Sheets that contain zirconium: energy above the bulk and mean nearest-neighbour distance

This record gives calculated energy above the bulk and mean nearest-neighbour distance for 15 sheets that contain zirconium. The calculations were run in UPET 0.3.1 with PET-OMat-S+D3(BJ).

| crystal | form | energy above the bulk (J/m²) | mean nearest-neighbour distance (Å) |
|---|---|---|---|
| ZrSn3Se8 | single layer | 0.365 | 2.7162 |
| ZrPI | single layer | 0.447 | 2.7033 |
| ZrSe2 | 5 layers | 0.476 | 2.6876 |
| ZrHf2Se6 | 2 layers | 0.453 | 2.6710 |
| ZrSn3S8 | 2 layers | 0.345 | 2.5701 |
| ZrSn2S6 | single layer | 0.334 | 2.5696 |
| ZrSnS4 | single layer | 0.358 | 2.5620 |
| Zr3TiSe8 | single layer | 0.388 | 2.5593 |
| Zr2Hf3SeS9 | 2 layers | 0.423 | 2.5497 |
| Zr3HfS8 | 2 layers | 0.433 | 2.5476 |
| ZrHf2S6 | 2 layers | 0.432 | 2.5407 |
| Zr2Se3S3 | single layer | 0.386 | 2.4192 |
| ZrNCl | 2 layers | 0.293 | 2.3354 |
| ZrHfS6 | 2 layers | 0.390 | 2.3330 |
| ZrHfTeO3 | 2 layers | 0.487 | 2.1705 |

No clear relation between the mean nearest-neighbour distance and the energy above the bulk was found in this table. Similar mean nearest-neighbour distance did not mean similar energy above the bulk here: ZrSn3S8 and Zr2Hf3SeS9 had 2.5701 Å and 2.5497 Å, but 0.345 J/m² and 0.423 J/m².